Computed band gap and effective hole mass for a set of sheets that contain sulfur

The following table gives the band gap and effective hole mass of 10 sheets that contain sulfur, as calculated in GPAW with PBEsol.

| crystal | band gap (eV) | hole mass (mₑ) |
|---|---|---|
| Sn3Te2Se2S2 | 0.53 | 0.410 |
| Sn3TeSe3S2 | 0.56 | 0.323 |
| Mo3Se2S4 | 1.72 | 0.623 |
| Hf4TeS7 | 0.56 | 0.214 |
| Ga2Sb2Te2SeS3 | 0.64 | 0.243 |
| Ta2BiSbS4O4 | 2.11 | 0.350 |
| HfSn3Se4S4 | 0.35 | 0.410 |
| Zr3TeSeS4 | 0.51 | 0.218 |
| Ta2BiAsS4O4 | 2.20 | 0.345 |
| CdSnS2 | 1.77 | 0.608 |

The effective hole mass ranges from 0.214 mₑ for Hf4TeS7 to 0.623 mₑ for Mo3Se2S4. No consistent pattern links the effective hole mass to the band gap here. The 5 crystals that contain tellurium have a mean effective hole mass of 0.282 mₑ. For the others, the mean is 0.467 mₑ.